### Properties of crystals that contain tungsten: mean nearest-neighbour distance and formation energy

Listed here are 16 crystals that contain tungsten with their mean nearest-neighbour distance and formation energy. The values were calculated with PBEsol, using VASP.

```
crystal     structure  mean nearest-neighbour distance (Å)  formation energy (eV/atom)
HfW2C3          P-3m1                                2.194                      -0.269
ReW3O12        P4/mmm                                1.890                      -2.055
Ta2NbAl12W       Pmmm                                2.695                      -0.299
Nb6W             Fmmm                                2.780                      -0.019
TaW3             R-3m                                2.770                       0.449
LaWP3            R-3c                                2.499                      -0.539
CrWSe6         P4/nmm                                2.293                       0.265
TiNb2WO8         Pmmm                                1.995                      -2.566
TiAlW4           Cmme                                2.695                      -0.007
VW2MoSi8          P-1                                2.561                      -0.512
TiIr2W           Pmm2                                2.673                      -0.512
Re2W             Fmmm                                2.688                       0.196
CrW2MoO12        Amm2                                1.769                      -1.942
Zr2HfW3N6         P-6                                2.058                      -1.243
W3SeO12           R-3                                1.851                      -1.717
TaNbCo9W          R3m                                2.451                      -0.216
```

In this table the highest formation energy belongs to TaW3 (0.449 eV/atom) and the lowest to TiNb2WO8 (-2.566 eV/atom). As a rule, though not without exceptions, the crystals whose formation energy is higher also have the larger mean nearest-neighbour distance.

Compared with Ta2NbAl12W, CrWSe6 has the higher formation energy (0.265 eV/atom against -0.299 eV/atom) and yet the smaller mean nearest-neighbour distance (2.293 Å against 2.695 Å). Splitting the table gives a mean formation energy of -2.070 eV/atom for the 4 crystals that contain oxygen and of -0.226 eV/atom for all others.